Formation energy, density and shear modulus computed for a set of crystals of space group Im-3m

This table collects calculated formation energy, density and shear modulus for 14 crystals of space group Im-3m, obtained with PET-OMAD-S in UPET. The mean atomic mass follows from the chemical formula alone.

```json
[
  {"crystal": "AlGa3Ir4", "formation energy (eV/atom)": -0.53, "density (g/cm³)": 15.28, "mean atomic mass (u)": 125.63, "shear modulus (GPa)": 79.7},
  {"crystal": "VRh12Sb3", "formation energy (eV/atom)": -0.30, "density (g/cm³)": 11.83, "mean atomic mass (u)": 103.20, "shear modulus (GPa)": 105.4},
  {"crystal": "Cd7Pt3", "formation energy (eV/atom)": -0.19, "density (g/cm³)": 11.06, "mean atomic mass (u)": 137.21, "shear modulus (GPa)": 16.7},
  {"crystal": "Y4CuIr3", "formation energy (eV/atom)": -0.65, "density (g/cm³)": 10.60, "mean atomic mass (u)": 124.48, "shear modulus (GPa)": 35.5},
  {"crystal": "Al4Ru3Os", "formation energy (eV/atom)": -0.56, "density (g/cm³)": 9.44, "mean atomic mass (u)": 75.17, "shear modulus (GPa)": 102.1},
  {"crystal": "ScZr3Ru4", "formation energy (eV/atom)": -0.66, "density (g/cm³)": 9.06, "mean atomic mass (u)": 90.36, "shear modulus (GPa)": 79.9},
  {"crystal": "ScTi3Ru4", "formation energy (eV/atom)": -0.70, "density (g/cm³)": 8.51, "mean atomic mass (u)": 74.10, "shear modulus (GPa)": 90.1},
  {"crystal": "Sc3TiRu4", "formation energy (eV/atom)": -0.56, "density (g/cm³)": 7.95, "mean atomic mass (u)": 73.38, "shear modulus (GPa)": 58.3},
  {"crystal": "InSb7", "formation energy (eV/atom)": 0.15, "density (g/cm³)": 7.75, "mean atomic mass (u)": 120.89, "shear modulus (GPa)": 14.7},
  {"crystal": "Mg4Ag3Au", "formation energy (eV/atom)": -0.34, "density (g/cm³)": 7.32, "mean atomic mass (u)": 77.22, "shear modulus (GPa)": 29.0},
  {"crystal": "LiSc3Pd4", "formation energy (eV/atom)": -0.79, "density (g/cm³)": 7.15, "mean atomic mass (u)": 70.94, "shear modulus (GPa)": 28.6},
  {"crystal": "TeSe3", "formation energy (eV/atom)": 0.06, "density (g/cm³)": 6.34, "mean atomic mass (u)": 91.13, "shear modulus (GPa)": 20.1},
  {"crystal": "Li3LaAg4", "formation energy (eV/atom)": -0.02, "density (g/cm³)": 6.21, "mean atomic mass (u)": 73.90, "shear modulus (GPa)": 8.8},
  {"crystal": "SrCa4La3", "formation energy (eV/atom)": 0.16, "density (g/cm³)": 3.53, "mean atomic mass (u)": 83.08, "shear modulus (GPa)": 13.3}
]
```

Most crystals with a higher shear modulus also show a higher density. An exception appears when Sc3TiRu4 is compared with Cd7Pt3. With a shear modulus of 58.3 GPa against 16.7 GPa, Sc3TiRu4 has the higher shear modulus, while its density (7.95 g/cm³) is lower than that of Cd7Pt3 (11.06 g/cm³). The 4 crystals that contain ruthenium have a mean shear modulus of 82.6 GPa. The others have a mean shear modulus of 35.2 GPa. The shear modulus is almost equal for AlGa3Ir4 and ScZr3Ru4, at 79.7 GPa and 79.9 GPa. Their densities differ clearly, at 15.28 g/cm³ and 9.06 g/cm³. The highest shear modulus in the table belongs to VRh12Sb3, at 105.4 GPa, and the lowest to Li3LaAg4, at 8.8 GPa.